**Point defects in crystals that contain hafnium: maximum atomic spin moment, distance to the site's neighbours, maximum gap near the Fermi level and change in volume per atom**

The table below gives the maximum atomic spin moment, distance to the site's neighbours, maximum gap near the Fermi level and change in volume per atom of 10 point defects in crystals that contain hafnium, as calculated with PBEsol in VASP 6.6.1.

```
crystal,crystal structure,defect,max. spin moment of an atom (μB),mean distance to neighbours (Å),max. gap near the Fermi level (eV),change in volume (%)
ZrHfO4,P-4m2,25% Y,0.1,2.29,4.2,2.48
Zr3HfO8,P-42m,16.7% Y,0.1,2.27,4.1,1.86
SrHfC3N6,R3,"Sc-doped, cell of 44 atoms",0.2,2.27,3.1,-3.28
HfTi2SiO8,Pm,6.25% F,0.3,2.16,2.0,1.55
BaSrHf2O6,Cmmm,8.33% N,0.5,2.13,2.5,1.01
SrHfO3,I4/mcm,"N-doped, cell of 30 atoms",0.5,2.12,3.1,0.62
HfSnO4,Cmmm,"12.5% N, −0.8% biaxial strain in the (010) plane",0.5,2.09,1.1,0.26
Sr2HfTiO6,I4/m,8.33% N,0.5,2.05,1.9,0.98
HfTiO4,Cm,25% Nb,0.3,2.02,3.2,1.78
Hf2TiVO8,Cm,6.25% N,0.8,1.94,1.8,0.31
```

The maximum atomic spin moment generally decreases as the distance to the site's neighbours increases. Where the distance to the site's neighbours is larger, the maximum atomic spin moment is for the most part smaller. Compare BaSrHf2O6 with 8.33% N and HfTiO4 with 25% Nb: the distance to the site's neighbours is larger for BaSrHf2O6 with 8.33% N (2.13 Å against 2.02 Å), whereas the maximum atomic spin moment of BaSrHf2O6 with 8.33% N is larger (0.5 μB against 0.3 μB). This does not follow the tendency. Of the crystals in the table, ZrHfO4 with 25% Y has the largest distance to the site's neighbours, at 2.29 Å, and Hf2TiVO8 with 6.25% N the smallest, at 1.94 Å. Of the crystals listed, 4 contain titanium. Their mean distance to the site's neighbours is 2.04 Å, compared with 2.19 Å for the others.